## Calculated minimum direct gap, lattice parameter c, lattice parameter b and effective electron mass of crystals of space group Cm that contain oxygen

The table lists the minimum direct gap, lattice parameter c, lattice parameter b and effective electron mass of 9 crystals of space group Cm that contain oxygen, as calculated with PW91 in SIESTA.

```
crystal,minimum direct gap (eV),c (Å),b (Å),electron mass (mₑ)
Al3GaO6,3.737,5.7361,2.9970,0.34
ScGa3O6,2.374,5.9555,3.1535,0.29
MgZn3O4,1.429,5.6937,3.3054,0.21
ScIn3O6,1.503,6.9003,3.3216,0.23
Zn3CdO4,0.446,5.8538,3.3684,0.10
Mg3CdO4,1.788,5.9116,3.4003,0.27
MgZn3Cd2O6,0.683,7.9889,3.4051,0.14
CdSn3O4,0.501,6.4860,3.4052,0.44
LuScTa2O8,4.047,6.9825,3.9457,0.98
```

The effective electron mass broadly follows the minimum direct gap: where the minimum direct gap is larger, the effective electron mass is mostly larger too. One exception concerns ScIn3O6 and CdSn3O4. The minimum direct gap is larger for ScIn3O6 (1.503 eV) than for CdSn3O4 (0.501 eV), while the effective electron mass of ScIn3O6, at 0.23 mₑ, is smaller than that of CdSn3O4, at 0.44 mₑ.